# Computed work function and density of states near the Fermi level for films that contain carbon

We calculated the work function and density of states near the Fermi level of 10 films that contain carbon with vdW-DF-cx as implemented in SIESTA, and the table that follows reports the values obtained. The geometries entering the calculations had been obtained earlier by relaxation with PBEsol.

```
crystal,crystal structure,film,work function (eV),DOS within 0.2 eV of the Fermi level (states/eV per atom)
Si2Ge2SnC(010),Imm2,5.8 Å,4.80,0.352
Si3Sn2C(010),Imm2,5.9 Å,4.53,0.743
VMoC2(10-10),R-3m,4.3 Å,4.35,0.544
TaV2MoC4(010),C2/m,7.5 Å,4.32,0.584
ZrTa2C3(10-10),P-3m1,11.0 Å,4.10,0.277
Hf2TaSi3C6(11-20),–,"10 Å, Ta at the surface",3.66,0.221
TiNbCN(11-20),P3m1,4.4 Å,3.49,0.765
TiC(10-10),P6_3/mmc,9.3 Å,3.46,0.147
Ti4CN(100),I-4m2,4.2 Å,3.20,0.785
HfTiCN(11-20),R3m,6.3 Å,3.12,0.441
```

The calculated density of states near the Fermi level reaches its largest value for Ti4CN(100), namely 0.785 states/eV per atom, and its smallest for TiC(10-10), namely 0.147 states/eV per atom. Across this table, the density of states near the Fermi level and the work function show no clear relation to each other.